## Calculated band gaps of crystals that contain caesium

The table below gives the band gaps of 12 crystals that contain caesium, calculated with PBE+D3(BJ) in CP2K 2026.2. All structures had first been relaxed with PBEsol, and the calculations were made on those. The mean atomic mass follows from the formula alone and was not calculated.

| crystal | structure | band gap (eV) | mean atomic mass (u) |
|---|---|---|---|
| Cs2AuSbBr6 | P4/mmm | 0.00 | 106 |
| Cs2LiAlI6 | P4/mmm | 0.00 | 106 |
| Cs2GeCS | P-6m2 | 0.00 | 77 |
| Cs2LiInI6 | P4/mmm | 0.00 | 115 |
| Cs2SiAs2 | Ibam | 1.05 | 89 |
| Cs2SiP2 | Ibam | 1.24 | 71 |
| Cs6CuAuO2 | P-6m2 | 1.50 | 109 |
| Cs2PbCl6 | Fm-3m | 1.51 | 76 |
| Cs4SnPbCl12 | P4/mmm | 1.78 | 71 |
| CsTeCN | Pnma | 3.04 | 72 |
| Cs2CdS2O6 | R-3m | 3.34 | 49 |
| CsCSN | Pnma | 4.25 | 48 |

Crystals with a higher mean atomic mass tend, on the whole, to have a smaller band gap. For Cs6CuAuO2 and Cs2GeCS the tendency is reversed. The mean atomic mass is 109 u for Cs6CuAuO2 and 77 u for Cs2GeCS, while the band gap is 1.50 eV and 0.00 eV, so that the band gap of Cs6CuAuO2 is larger despite its higher mean atomic mass.

Comparing Cs2PbCl6 with Cs2SiP2 gives a further counterexample: the mean atomic mass is 76 u for Cs2PbCl6 and 71 u for Cs2SiP2, whereas the band gap is 1.51 eV for Cs2PbCl6 and 1.24 eV for Cs2SiP2, so the band gap of Cs2PbCl6 is larger despite its higher mean atomic mass. The mean atomic mass is 71 u for Cs2SiP2 and 72 u for CsTeCN, practically the same. The band gap, by contrast, is 1.24 eV and 3.04 eV respectively.